**Crystals of three elements compared by density, net spin moment per atom and mean nearest-neighbour distance**

The rows hold 12 crystals of three elements. Their density, net spin moment per atom and mean nearest-neighbour distance are calculated values, obtained with PBEsol in Quantum ESPRESSO.

| crystal | density (g/cm³) | net moment per atom (μB) | mean nearest-neighbour distance (Å) |
|---|---|---|---|
| Ni2PdPt (Cmmm) | 13.7 | 0.53 | 2.597 |
| KCrS2 (R-3m) | 3.3 | 0.75 | 2.579 |
| MnSiN2 (P3m1) | 4.9 | 0.00 | 1.774 |
| ZrMnF6 (Fm-3m) | 3.1 | 0.62 | 2.020 |
| Co2NiGe (Heusler) | 9.5 | 0.63 | 2.421 |
| CoCu2Sn (Heusler) | 9.5 | 0.24 | 2.585 |
| FeCo2Ni (P4/mmm) | 9.1 | 1.60 | 2.444 |
| NiCu2Pt (R3m) | 12.9 | 0.11 | 2.509 |
| SrRuO3 (Imma) | 6.6 | 0.36 | 2.073 |
| LaVO3 (cubic perovskite) | 7.0 | 0.12 | 2.080 |
| Fe2RuPb (Heusler) | 12.0 | 1.48 | 2.661 |
| FeCoB2 (Pmc2_1) | 7.4 | 0.26 | 1.950 |

At the top for mean nearest-neighbour distance stands Fe2RuPb, with 2.661 Å. At the bottom stands MnSiN2, with 1.774 Å. Where the mean nearest-neighbour distance is larger, the density is mostly higher too.

KCrS2 breaks the tendency. With 2.579 Å, its mean nearest-neighbour distance is larger than the 1.950 Å of FeCoB2. Its density of 3.3 g/cm³ is lower than the 7.4 g/cm³ of FeCoB2. Compare KCrS2 (mean nearest-neighbour distance 2.579 Å, density 3.3 g/cm³) with CoCu2Sn (mean nearest-neighbour distance 2.585 Å, density 9.5 g/cm³). The mean nearest-neighbour distance is nearly equal, the density is not.